Here the maximum gap near the Fermi level and substitution energy of 10 point defects in crystals that contain sulfur are shown. Each value was calculated in GPAW, with r2SCAN as the method.

| crystal | crystal structure | defect | max. gap near the Fermi level (eV) | substitution energy (eV) |
|---|---|---|---|---|
| Mg2Hg2SeS3 | Fmm2 | Sb-doped, cell of 32 atoms | 0.653 | 2.8 |
| Al2Hg3S6 | R3 | Mg-doped, cell of 33 atoms | 1.569 | 0.8 |
| InAgS2 | I-42d | Pb-doped, cell of 32 atoms | 0.987 | 1.0 |
| SnSeS | I4_1md | Bi-doped, cell of 24 atoms | 0.317 | 1.1 |
| CdZnS2 | P-4m2 | Al-doped, cell of 32 atoms | 1.950 | 0.4 |
| MgCdS2 | P4/mmm | I-doped, cell of 32 atoms | 0.660 | 1.9 |
| Cd5HgS6 | Pm | In-doped, cell of 24 atoms | 0.999 | 0.8 |
| Cd3Se2S | R3 | P-doped, cell of 24 atoms | 1.088 | 2.5 |
| Al2CdSO3 | R-3m | In-doped, cell of 28 atoms | 1.472 | 0.4 |
| ZrSeS | Imma | P-doped, cell of 24 atoms | 0.242 | 2.3 |

A larger maximum gap near the Fermi level mostly goes with a lower substitution energy in this table, but not in every case. Not all crystals follow the trend, as P-doped Cd3Se2S and Bi-doped SnSeS show. The maximum gap near the Fermi level is larger for P-doped Cd3Se2S (1.088 eV versus 0.317 eV), but the substitution energy of P-doped Cd3Se2S, 2.5 eV, is higher than that of Bi-doped SnSeS, 1.1 eV. When the mean substitution energy is taken separately, 2.2 eV is obtained for the 4 crystals that contain selenium and 0.9 eV for the others. Here the defects carry no charge. Atoms are taken from or given to the pure elements when the energies are calculated.